Elastic constant C33, elastic constant C12 and elastic constant C44 for crystals that contain aluminium

For each of 7 crystals that contain aluminium, the file records the elastic constant C33, elastic constant C12 and elastic constant C44 as calculated with SevenNet-l3i5 using SevenNet 0.13.0.

| crystal | C33 (GPa) | C12 (GPa) | C44 (GPa) |
|---|---|---|---|
| Al2BSb2As (P3m1) | 119 | 43 | 19 |
| TiAlPtRu (P4mm) | 314 | 229 | 74 |
| Na2AlBSe4 (I-4) | 34 | 27 | 18 |
| Al5Sb4As (R3m) | 86 | 37 | 16 |
| Sc2AlN3 (R3) | 159 | 163 | 106 |
| Ta2Al8NiCu (P4/mmm) | 222 | 106 | 60 |
| AlInO3 (R32) | 277 | 166 | 78 |

Of the crystals listed, Al5Sb4As has the lowest elastic constant C44 (16 GPa) and Sc2AlN3 the highest (106 GPa). Sorting the table by elastic constant C12 shows that the elastic constant C44 is mostly higher where the elastic constant C12 is higher, though not in every case. The trend does not hold for TiAlPtRu and Sc2AlN3. Although TiAlPtRu has the higher elastic constant C12 of the two (229 GPa versus 163 GPa), its elastic constant C44 of 74 GPa is lower than that of Sc2AlN3 (106 GPa).